### Volume per atom and density of crystals of space group R3 that contain oxygen

UPET calculations at the PET-OMat-S level gave the volume per atom and density of 8 crystals of space group R3 that contain oxygen shown in the table. The mean atomic mass depends only on the formula and is therefore not a calculated result.

| crystal | volume per atom (Å³) | mean atomic mass (u) | density (g/cm³) |
|---|---|---|---|
| MgTi2ZnO6 | 10.629 | 28.14 | 4.396 |
| TiVMn2O6 | 11.195 | 30.47 | 4.519 |
| Sc2FeCoO6 | 10.652 | 30.07 | 4.687 |
| TiNbMn2O6 | 11.748 | 34.66 | 4.899 |
| VCd2BO6 | 11.796 | 38.26 | 5.385 |
| YAlGaInO6 | 11.088 | 39.64 | 5.937 |
| TiTaMn2O6 | 11.787 | 43.47 | 6.124 |
| NiCu2WO6 | 10.764 | 46.56 | 7.183 |

- NiCu2WO6 has the highest density (7.183 g/cm³) and MgTi2ZnO6 the lowest (4.396 g/cm³).
- For most crystals in the table, a higher density corresponds to a higher mean atomic mass.
- Sc2FeCoO6 has a higher density than TiVMn2O6 (4.687 g/cm³ against 4.519 g/cm³), but its mean atomic mass is lower (30.07 u against 30.47 u).
- Each atom in TiVMn2O6 takes up 11.195 Å³, compared with 10.652 Å³ in Sc2FeCoO6. This is why TiVMn2O6 has the lower density despite its heavier atoms.
- For TiVMn2O6 4.519 g/cm³, TiNbMn2O6 4.899 g/cm³, TiTaMn2O6 6.124 g/cm³, where only one element changes down its group, the density becomes larger at every step.
- The mean density is 4.984 g/cm³ for the 4 crystals that contain titanium and 5.798 g/cm³ for all other crystals in the table.

These results do not indicate whether every listed crystal can be made. Some of the crystals exist only on paper.